**Calculated maximum atomic spin moment and formation energy of crystals of space group Pmm2**

The following table gives maximum atomic spin moment and formation energy for 6 crystals of space group Pmm2. The values were obtained with PBE+D3(BJ), as implemented in GPAW. The column with the mean atomic mass follows from the formula alone.

| crystal | mean atomic mass (u) | max. spin moment of an atom (μB) | formation energy (eV/atom) |
|---|---|---|---|
| FeCuPCl | 46 | 2.68 | -0.0552 |
| Fe4Te3S | 80 | 1.99 | -0.1543 |
| MnFeTeSe | 79 | 2.08 | -0.1823 |
| Ni2PBr2Cl | 57 | 0.81 | -0.3675 |
| TaVW2S8 | 71 | 0.80 | -1.0184 |
| V2BrClO2 | 42 | 1.85 | -1.7294 |

Crystals with a higher formation energy mostly have a larger maximum atomic spin moment as well. Fe4Te3S and MnFeTeSe run against this tendency. The formation energy is -0.1543 eV/atom for Fe4Te3S and -0.1823 eV/atom for MnFeTeSe, but the maximum atomic spin moment of Fe4Te3S, 1.99 μB, is smaller than that of MnFeTeSe, 2.08 μB.